Using PBEsol in Quantum ESPRESSO 7.5, defect formation energy and density of states near the Fermi level were calculated for 7 point defects in crystals that contain oxygen, and the table gives the results.

| crystal | crystal structure | defect | defect formation energy (eV) | DOS within 0.4 eV of the Fermi level (states/eV per atom) |
|---|---|---|---|---|
| SrPd3O4 | Pm-3n | Sr-on-Pd antisite, cell of 32 atoms | -2.8 | 0.189 |
| CsO2 | I4/mmm | O vacancy, cell of 23 atoms | 0.5 | 1.711 |
| IrO2 | Cmmm | Ir vacancy (site 2 of 2), +1% biaxial strain in the (110) plane, cell of 23 atoms | 0.8 | 0.594 |
| BaMoO3 | cubic perovskite | Ba-on-Mo antisite, cell of 35 atoms | 2.4 | 0.314 |
| ZrHfCO | R3m | C vacancy, cell of 27 atoms | 3.0 | 0.385 |
| RuO2 | P4_2/mnm | N interstitial, cell of 25 atoms | 3.6 | 0.553 |
| ReTcO6 | P4/mmm | O vacancy (next to 2 Re), cell of 31 atoms | 3.7 | 0.311 |

Of the crystals in the table, the O vacancy in CsO2 has the highest density of states near the Fermi level, 1.711 states/eV per atom, and the Sr-on-Pd antisite in SrPd3O4 the lowest density of states near the Fermi level, 0.189 states/eV per atom. In this table the defect formation energy and the density of states near the Fermi level show no clear relation. For these energies, the defects are neutral and the pure elements serve as the source and sink of atoms.